What follows is a table of effective electron mass, mean nearest-neighbour distance and effective hole mass for 6 crystals that contain zirconium, computed with VASP at the rev-vdW-DF2 level.

| crystal | structure | electron mass (mₑ) | mean nearest-neighbour distance (Å) | hole mass (mₑ) |
|---|---|---|---|---|
| ZrS2 | P6_3mc | 0.66 | 2.566 | 0.766 |
| ZrSn3Se5S3 | P3m1 | 0.43 | 2.665 | 0.685 |
| ZrSn3Se4S4 | P-3m1 | 0.43 | 2.653 | 0.603 |
| ZrSnSeS3 | P3m1 | 0.55 | 2.602 | 0.312 |
| ZrHfPtSe6 | R3 | 0.62 | 2.602 | 0.299 |
| Zr2HfSe3S3 | P3m1 | 0.52 | 2.601 | 0.287 |

In general, the mean nearest-neighbour distance runs against the effective electron mass: where the effective electron mass is larger, the mean nearest-neighbour distance is usually smaller. One departure from this trend is ZrHfPtSe6: its effective electron mass of 0.62 mₑ is larger than that of Zr2HfSe3S3 (0.52 mₑ), yet its mean nearest-neighbour distance, 2.602 Å, is larger than the 2.601 Å of Zr2HfSe3S3. Among the crystals listed, the largest mean nearest-neighbour distance belongs to ZrSn3Se5S3 (2.665 Å) and the smallest mean nearest-neighbour distance to ZrS2 (2.566 Å).